Films with (100) faces: mean nearest-neighbour distance and surface energy

Shown below are 10 films with (100) faces with their mean nearest-neighbour distance and surface energy. All values were calculated with PBE using CP2K 2026.2.

| crystal | crystal structure | film | mean nearest-neighbour distance (Å) | surface energy (J/m²) |
|---|---|---|---|---|
| NbAs(100) | I4_1md | 6.9 Å | 2.58 | 2.1 |
| Al4RuOs(100) | C2/m | 16.7 Å | 2.60 | 1.8 |
| HfCo2Si2(100) | I4/mmm | 3.7 Å | 2.32 | 2.4 |
| CdPtPb(100) | P4/nmm | 14.2 Å | 2.79 | 0.5 |
| LaTi2TaO8(100) | I-4m2 | 7.1 Å | 1.87 | 0.1 |
| SrAgSeF(100) | P4/nmm | 10.5 Å | 2.57 | 0.6 |
| CoNiSiGe(100) | P2_1 | 9.0 Å | 2.34 | 0.9 |
| OsB2(100) | Pmmn | 8.7 Å | 1.89 | 2.5 |
| MoSiO4(100) | Cmmm | 6.3 Å | 1.83 | 0.8 |
| YTaO4(100) | I-4m2 | 6.0 Å | 1.97 | 0.8 |

Knowing the surface energy of a crystal in this table says little about its mean nearest-neighbour distance. Among these crystals, the surface energy is highest for OsB2(100) and lowest for LaTi2TaO8(100), at 2.5 J/m² and 0.1 J/m² respectively.